Listed are 17 films with (110) faces that contain gold together with their surface energy, mean nearest-neighbour distance and density of states near the Fermi level. The numbers come from calculations with r2SCAN, run in the unnamed plane-wave code.

\begin{tabular}{lrrrrr}
\hline
crystal & crystal structure & film & surface energy (J/m²) & mean nearest-neighbour distance (Å) & DOS within 0.2 eV of the Fermi level (states/eV per atom) \\
\hline
V8Au(110) & I4/mmm & 12.5 Å & 3.225 & 2.5436 & 1.252 \\
Ta8Au(110) & I4/mmm & 6.8 Å & 3.047 & 2.8029 & 1.160 \\
Nb8Au(110) & I4/mmm & 20.5 Å & 2.647 & 2.8084 & 0.991 \\
Hf2Au(110) & I4/mmm & 11.3 Å & 2.096 & 2.8786 & 0.943 \\
Sc3AuRu2(110) & P4/mmm & 9.2 Å & 1.851 & 2.7103 & 0.647 \\
Zr4AgAu(110) & P4/mmm & 9.2 Å & 1.829 & 2.9137 & 1.343 \\
Nb2Au3(110) & I4/mmm & 4.1 Å & 1.680 & 2.7689 & 1.147 \\
AuPd(110) & P4/mmm & 6.0 Å & 1.504 & 2.8216 & 0.998 \\
Au(110) & fcc & 17.2 Å & 1.096 & 2.8628 & 0.283 \\
Zn2AuPd(110) & Heusler & 6.6 Å & 1.087 & 2.6336 & 0.351 \\
Ag8Au(110) & I4/mmm & 12.2 Å & 1.048 & 2.8794 & 0.285 \\
Al3Ni2Au3(110) & P4mm & 11.5 Å & 0.978 & 2.5428 & 0.410 \\
Li2GaAu(110) & F-43m & 8.7 Å & 0.869 & 2.5962 & 0.243 \\
In2Au(110) & antifluorite & 11.8 Å & 0.684 & 2.8244 & 0.384 \\
LiGaAu(110) & half-Heusler & 19.1 Å & 0.668 & 2.5743 & 0.391 \\
InAuSn(110) & C2/m & 10.7 Å & 0.576 & 2.7568 & 0.416 \\
InAu3Sb2(110) & I4/mmm & 5.6 Å & 0.496 & 2.7392 & 0.546 \\
\hline
\end{tabular}

The highest surface energy in the table belongs to V8Au(110), at 3.225 J/m². At the other end, InAu3Sb2(110) has the lowest surface energy, at 0.496 J/m². Looking down the table, you will see that a higher density of states near the Fermi level mostly comes with a higher surface energy, although not in every case.

Compare Au(110) with InAu3Sb2(110). The surface energy is 1.096 J/m² for Au(110) and 0.496 J/m² for InAu3Sb2(110), so Au(110) has the higher surface energy. Even so, its density of states near the Fermi level is lower: 0.283 states/eV per atom against 0.546 states/eV per atom. A further case is Ag8Au(110) compared with InAuSn(110): Ag8Au(110) has a higher surface energy, 1.048 J/m² against 0.576 J/m², but a density of states near the Fermi level that is lower, 0.285 states/eV per atom against 0.416 states/eV per atom.